## Crystals of space group I4mm that contain oxygen: volume per atom and lattice parameter c

Using SIESTA and the PBEsol+U method, we computed the volume per atom and lattice parameter c for 6 crystals of space group I4mm that contain oxygen, and the table gathers them in one place.

```
crystal  volume per atom (Å³)   c (Å)
TaVO5                    17.0  9.1102
TiWO5                    17.5  9.1705
TaSbO5                   18.8  9.2752
WSnO5                    18.9  9.3473
TaNbO5                   18.8  9.5610
ZrWO5                    19.4  9.6881
```

There is a general tendency in the table for a larger lattice parameter c to go along with a larger volume per atom. One exception is TaNbO5. Its lattice parameter c of 9.5610 Å is larger than the 9.3473 Å of WSnO5, but its volume per atom, at 18.8 Å³, is smaller than that of WSnO5, at 18.9 Å³.